## Values of band gap and formation energy for crystals that contain oxygen

Calculations with PBE in Quantum ESPRESSO 7.5 gave band gap and formation energy for 9 crystals that contain oxygen. The table collects the results. The mean atomic mass is taken from the formula, not from the calculations.

| crystal | band gap (eV) | mean atomic mass (u) | formation energy (eV/atom) |
|---|---|---|---|
| BeCdO2 (P3m1) | 0.78 | 38.36 | -1.5311 |
| Zn2GaIn3O8 (R-3m) | 1.30 | 48.07 | -1.5458 |
| LuGaAg2O4 (P-1) | 1.15 | 65.55 | -1.7423 |
| V3CrO6 (R3m) | 0.00 | 30.08 | -1.9123 |
| ZnSi2SnO7 (C2) | 2.97 | 32.02 | -2.1549 |
| Hf2VWO8 (C2/m) | 0.00 | 59.98 | -2.7363 |
| ZrHfNb2O8 (P422) | 0.00 | 48.63 | -2.8738 |
| Ti3NbO8 (P2/m) | 0.00 | 30.37 | -2.8972 |
| TiSiO4 (P4_122) | 3.59 | 23.32 | -2.8980 |

No clear link between the mean atomic mass and the band gap appears in these data.

Whether these crystals can all be made is not shown by such calculations. Some are purely hypothetical.